This table holds calculated formation energy and volume per atom for 17 crystals that contain gold. The method was PET-OMat-S, run in UPET 0.3.1.

| crystal | formation energy (eV/atom) | volume per atom (Å³) |
|---|---|---|
| MgAl2AgAu2 (P-3m1) | -0.398 | 17.174 |
| Sc2Nb2AgAu (P1) | -0.126 | 19.525 |
| Hf2Au (I4/mmm) | -0.450 | 20.552 |
| AgAuPt (C2/c) | -0.002 | 16.976 |
| Fe3CoAu2 (P3m1) | 0.202 | 14.115 |
| NiAuSn2 (R3) | -0.192 | 20.393 |
| Fe6AuPt (P4/mmm) | 0.021 | 13.174 |
| LaAl3Au (I4mm) | -0.670 | 21.046 |
| Zn4CdCoAu2 (R-3m) | -0.062 | 15.693 |
| Y3Au4 (R-3) | -0.901 | 22.693 |
| In4NiAuSn4 (C2) | -0.110 | 24.398 |
| Au2Sb (P4/nmm) | -0.001 | 21.285 |
| NiAg2Au4Pt (P4/mmm) | 0.027 | 16.750 |
| RbAuC2N2 (R-3) | -0.194 | 27.543 |
| Ni3Cu2AuSn2 (Pm) | -0.073 | 14.419 |
| Zn2AuGe (F-43m) | 0.080 | 17.268 |
| CoCuAu2 (C2/m) | 0.202 | 15.036 |

- On the whole, a crystal with a higher formation energy has a smaller volume per atom. This is a tendency, not a law.
- Au2Sb and MgAl2AgAu2 break the pattern. With -0.001 eV/atom against -0.398 eV/atom, Au2Sb has the higher formation energy. Its volume per atom of 21.285 Å³ is larger than the 17.174 Å³ of MgAl2AgAu2.
- Of all the crystals here, RbAuC2N2 has the largest volume per atom: 27.543 Å³. At the other end sits Fe6AuPt, with 13.174 Å³.

Calculations like these do not tell us whether every crystal here can be made. Some exist only on paper.